The change in volume per atom and distance to the site's neighbours of 14 point defects in crystals that contain selenium were calculated with rev-vdW-DF2, using VASP, and are collected in the table.

```
crystal    crystal structure                                              defect  change in volume (%)  mean distance to neighbours (Å)
Ta2Se                 P4/nmm                          Zr-doped, cell of 24 atoms                 0.655                            3.056
ZrSnSe3S                P3m1  16.7% Sb, +2.4% biaxial strain in the (0001) plane                -0.789                            3.042
CdPbSeS                 P3m1                          Bi-doped, cell of 36 atoms                 1.459                            2.888
PtSe2              CdI2 type                          Sb-doped, cell of 27 atoms                 2.898                            2.715
TiWSe4                 P-6m2                          Sc-doped, cell of 24 atoms                 2.272                            2.650
Pt3TeSe5                P3m1                                              20% Cl                 1.068                            2.618
NbMo3Se8               P-6m2                          As-doped, cell of 36 atoms                -0.738                            2.551
Hf4TeSe7                P3m1                           P-doped, cell of 36 atoms                -1.429                            2.543
WSe2                P6_3/mmc                          Cu-doped, cell of 24 atoms                 1.370                            2.535
HfTaSe4                P-3m1                           P-doped, cell of 24 atoms                -1.463                            2.531
W3MoSe4S4                 Pm                          Cl-doped, cell of 24 atoms                -0.414                            2.519
NbMoTeSe3               P3m1                          Cl-doped, cell of 24 atoms                -1.135                            2.517
WMoTe2SeS               P3m1                           P-doped, cell of 24 atoms                -1.540                            2.411
GaInSeS                  R3m                           N-doped, cell of 32 atoms                -2.131                            2.136
```

The change in volume per atom of Sb-doped PtSe2, 2.898 %, is the largest change in volume per atom in the set. At the other end lies N-doped GaInSeS, with -2.131 %. Crystals with a larger change in volume per atom tend to have a larger distance to the site's neighbours. Cu-doped WSe2 and ZrSnSe3S with 16.7% Sb run counter to this trend. The change in volume per atom is 1.370 % for Cu-doped WSe2 and -0.789 % for ZrSnSe3S with 16.7% Sb, whereas the distance to the site's neighbours is 2.535 Å and 3.042 Å, so that the distance to the site's neighbours of Cu-doped WSe2 is smaller despite its larger change in volume per atom. A similar departure occurs for Sc-doped TiWSe4 and Zr-doped Ta2Se. Although Sc-doped TiWSe4 has the larger change in volume per atom (2.272 %, compared with 0.655 % for Zr-doped Ta2Se), the distance to the site's neighbours of Sc-doped TiWSe4 is smaller, at 2.650 Å against 3.056 Å.